Defect formation energy and outward shift of the neighbours computed for point defects in crystals that contain nitrogen

The table below lists the defect formation energy and outward shift of the neighbours of 9 point defects in crystals that contain nitrogen, calculated with PET-OMat-S in UPET 0.3.1.

| crystal | crystal structure | defect | defect formation energy (eV) | mean outward shift of neighbours (Å) |
|---|---|---|---|---|
| Al2GaInN4 | P-42m | In-on-Al antisite, cell of 32 atoms | 3.133 | 0.22 |
| BN | Cmc2_1 | B vacancy, +1% biaxial strain in the (11-20) plane, cell of 31 atoms | 5.608 | 0.15 |
| Si5GeN8 | Pm | Ge-on-Si antisite (site 5 of 5), cell of 28 atoms | 2.651 | 0.08 |
| HfTi4N5 | C2/m | Ti vacancy (site 1 of 2), cell of 29 atoms | 2.893 | 0.08 |
| ScInN2 | P4/mmm | N vacancy (next to 2 In and 4 Sc), cell of 31 atoms | 2.316 | 0.00 |
| Al6PN5 | P3m1 | N vacancy (site 5 of 5), cell of 35 atoms | 5.131 | −0.02 |
| InAlN2 | P3m1 | N vacancy (next to 1 Al and 3 In), cell of 35 atoms | 1.183 | −0.06 |
| Sn3N4 | P6_3/m | N vacancy (site 2 of 2), cell of 27 atoms | 0.795 | −0.09 |
| AlGaIn2N4 | Pm | Al-on-In antisite (site 2 of 2), cell of 32 atoms | −2.998 | −0.22 |

At one end of the outward shift of the neighbours range stands the In-on-Al antisite in Al2GaInN4 with 0.22 Å. At the other end stands the Al-on-In antisite in AlGaIn2N4 with −0.22 Å. The outward shift of the neighbours and the defect formation energy tend to rise together: where the outward shift of the neighbours is larger, the defect formation energy is usually higher too. The trend does not hold for every pair. The Ge-on-Si antisite in Si5GeN8 has the larger outward shift of the neighbours (0.08 Å against −0.02 Å), yet its defect formation energy is lower than that of the N vacancy in Al6PN5 (2.651 eV against 5.131 eV). The defects are neutral, and their energies refer to atoms exchanged with the pure elements.